Calculated values of formation energy, mean nearest-neighbour distance and band gap are given for 8 crystals that contain oxygen. All calculations were carried out in VASP at the PBEsol level.

\begin{tabular}{lrrrr}
\hline
crystal & structure & formation energy (eV/atom) & mean nearest-neighbour distance (Å) & band gap (eV) \\
\hline
Ca3As2O8 & R-3m & -2.330 & 1.835 & 3.896 \\
Lu2MgO4 & I4/mmm & -3.101 & 1.996 & 3.172 \\
AlInPO5 & P1 & -2.299 & 1.686 & 3.084 \\
Y2O3 & Pnma & -3.612 & 2.254 & 2.651 \\
BaNaTiNbO6 & F-43m & -2.919 & 2.136 & 1.654 \\
TaWO4 & Pmn2\_1 & -2.301 & 1.985 & 0.000 \\
HfV3O8 & Pm & -2.648 & 1.810 & 0.000 \\
NbCrS2O10 & P4 & -1.734 & 1.580 & 0.000 \\
\hline
\end{tabular}

The formation energy and the mean nearest-neighbour distance largely run in opposite directions: the larger the mean nearest-neighbour distance, the lower the formation energy in most cases. One deviation is found for TaWO4 and HfV3O8. The mean nearest-neighbour distance is 1.985 Å for TaWO4 and 1.810 Å for HfV3O8, while the formation energy is −2.301 eV/atom and −2.648 eV/atom, so the formation energy of TaWO4 is higher despite its larger mean nearest-neighbour distance.